The table below lists the change in volume per atom, maximum atomic spin moment and maximum gap near the Fermi level of 9 point defects in crystals that contain aluminium, calculated with r2SCAN in VASP.

| crystal | crystal structure | defect | change in volume (%) | max. spin moment of an atom (μB) | max. gap near the Fermi level (eV) |
|---|---|---|---|---|---|
| YAlO3 | R32 | Hf-doped, cell of 40 atoms | -1.03 | 0.43 | 3.94 |
| Al2SiO5 | Pnma | N-doped, cell of 32 atoms | 1.08 | 0.57 | 3.52 |
| AlBN2 | P3m1 | Si-doped, cell of 36 atoms | 2.29 | 0.10 | 2.65 |
| AlN | wurtzite | Ge-doped, cell of 48 atoms | 3.80 | 0.31 | 2.63 |
| Al4CdO7 | C2/c | 12.5% Hg | 4.14 | 0.19 | 2.51 |
| BaLaAlS4 | P2_1/m | Sn-doped, cell of 28 atoms | 2.56 | 0.19 | 1.45 |
| Al3InN4 | Pm | 6.25% C | 0.75 | 0.31 | 1.26 |
| AlGaIn2N4 | I-4 | 25% Cd | 0.76 | 0.23 | 0.88 |
| AlCd2AgTe4 | Amm2 | 25% Fe | -2.60 | 3.39 | 0.32 |

On the whole, the change in volume per atom tends to be smaller where the maximum atomic spin moment is larger. Compare N-doped Al2SiO5 and Al3InN4 with 6.25% C: the maximum atomic spin moment is larger for N-doped Al2SiO5 (0.57 μB, against 0.31 μB), but the change in volume per atom is larger (1.08 %, against 0.75 %). The change in volume per atom ranges from -2.60 % for AlCd2AgTe4 with 25% Fe to 4.14 % for Al4CdO7 with 12.5% Hg.